### Crystals of four elements: net spin moments per atom

We start from a table of 13 crystals of four elements. The columns give the net spin moments per atom, which were obtained from r2SCAN calculations run in VASP. The structures used here were relaxed beforehand with PBE+U. One column is different: the mean atomic mass is simply taken from the formula of each crystal.

| crystal | structure | net moment per atom (μB) | mean atomic mass (u) |
|---|---|---|---|
| Ca2TiCrO6 | I4/mmm | 0.0 | 27.6 |
| VCuOF4 | P2_1/c | 0.0 | 29.5 |
| CaZrV2O8 | I-4m2 | 0.0 | 30.1 |
| Sr2Ca2Co3F14 | P-62m | 0.1 | 33.2 |
| V3NiCu2O8 | C2/m | 0.1 | 33.3 |
| LaCrBO5 | P3_1 | 0.2 | 35.2 |
| Ba2Mn5Ge3O18 | P-6 | 0.5 | 37.7 |
| CoCuAgF6 | P4_2nm | 0.6 | 38.3 |
| Sr5MgV3O12 | P31m | 0.1 | 38.4 |
| Rb3NaNi2F8 | P-3m1 | 0.3 | 39.2 |
| Mn4Co3PbO12 | R-3 | 1.1 | 39.8 |
| Sr3MnAlO6 | C2/c | 0.4 | 40.1 |
| NiAg2SiO4 | Pc | 0.2 | 45.8 |

In most rows, the net spin moment per atom is larger when the mean atomic mass is higher. This is a tendency rather than a strict rule. Compare NiAg2SiO4 and CoCuAgF6. NiAg2SiO4 has the higher mean atomic mass, 45.8 u against 38.3 u. But its net spin moment per atom, 0.2 μB, is smaller than the 0.6 μB of CoCuAgF6. The 3 crystals that contain manganese have a mean net spin moment per atom of 0.7 μB. For the others, the mean is 0.2 μB.